Below are 11 crystals with the rock-salt structure with their volume per atom and density, as calculated in VASP with BLYP+D4. The mean atomic mass is simply derived from the formula, so it does not depend on the calculations.

| crystal | volume per atom (Å³) | density (g/cm³) | mean atomic mass (u) |
|---|---|---|---|
| MnO | 10.6 | 5.6 | 35 |
| CaO | 14.0 | 3.3 | 28 |
| InP | 21.1 | 5.7 | 73 |
| LiCl | 16.6 | 2.1 | 21 |
| TlF | 23.6 | 7.9 | 112 |
| LaTe | 34.0 | 6.5 | 133 |
| CoO | 9.5 | 6.5 | 37 |
| HfN | 11.7 | 13.7 | 96 |
| WC | 10.5 | 15.4 | 98 |
| EuS | 24.9 | 6.1 | 92 |
| InTe | 30.9 | 6.5 | 121 |

On the whole, the density and the mean atomic mass go up together: a higher density tends to come with a higher mean atomic mass. HfN and LaTe do not follow this. The density of HfN is higher (13.7 g/cm³ versus 6.5 g/cm³), but its mean atomic mass of 96 u is lower than the 133 u of LaTe. With a volume per atom of 34.0 Å³ against 11.7 Å³ for HfN, the atoms of LaTe are spread out enough to make it the less dense of the two, despite their higher mass.